## Crystals that contain zinc: density and net spin moment per atom

For 8 crystals that contain zinc I have put together the density and net spin moment per atom below. None of these numbers are measured. They come from rev-vdW-DF2 calculations run in VASP 6.6.1.

```
crystal              density (g/cm³)  net moment per atom (μB)
ZnFeTe2 (P-4m2)                6.287                      0.00
Zn2Cu3Ge3O8 (P4mm)             5.008                      0.01
ZnCuSn6O8 (I4mm)               5.826                      0.02
ZnCu2SnO5 (P3m1)               5.736                      0.07
Ba2ZnOsO6 (Fm-3m)              7.789                      0.20
Zn3CrTl2Se4 (P-4m2)            6.834                      0.41
MnZnPBr (R3m)                  4.689                      1.23
Eu2ZnSe3 (I4/mmm)              6.453                      2.25
```

The net spin moment per atom does not follow the density in any obvious way in this set. The net spin moment per atom is largest for Eu2ZnSe3 (2.25 μB) and smallest for ZnFeTe2 (0.00 μB).